Table of band gap and ionisation energy for films with (0001) faces that contain germanium

Calculated values (r2SCAN, VASP) of the band gap and ionisation energy for 8 films with (0001) faces that contain germanium follow. All calculations use structures relaxed earlier with PBE.

```
crystal           crystal structure                              film  band gap (eV)  ionisation energy (eV)
Ge15P2N18(0001)                   –             8 Å, P at the surface            1.3                    6.00
SiGe(0001)                     R-3m                   6.5 Å, H-capped            1.6                    4.98
Ge3H(0001)                        –  10 Å, H-capped, H at the surface            0.4                    4.53
Ge(0001)                   P6_3/mmc                  13.3 Å, H-capped            0.4                    4.51
Ge4H(0001)                        –  13 Å, H-capped, H at the surface            0.2                    4.44
GeO2(0001)                   P3_121                             5.8 Å            2.5                    8.57
Ge3N4(0001)                  P6_3/m                             6.2 Å            1.4                    6.45
Ge15As2N18(0001)                  –            8 Å, As at the surface            1.2                    5.79
```

The tendency is clear but not strict: a larger band gap usually means a higher ionisation energy. The tendency fails for SiGe(0001) and Ge15P2N18(0001). Although SiGe(0001) has the larger band gap (1.6 eV against 1.3 eV), its ionisation energy is lower (4.98 eV against 6.00 eV). Of all entries, GeO2(0001) has the highest ionisation energy, at 8.57 eV, and Ge4H(0001) the lowest, at 4.44 eV.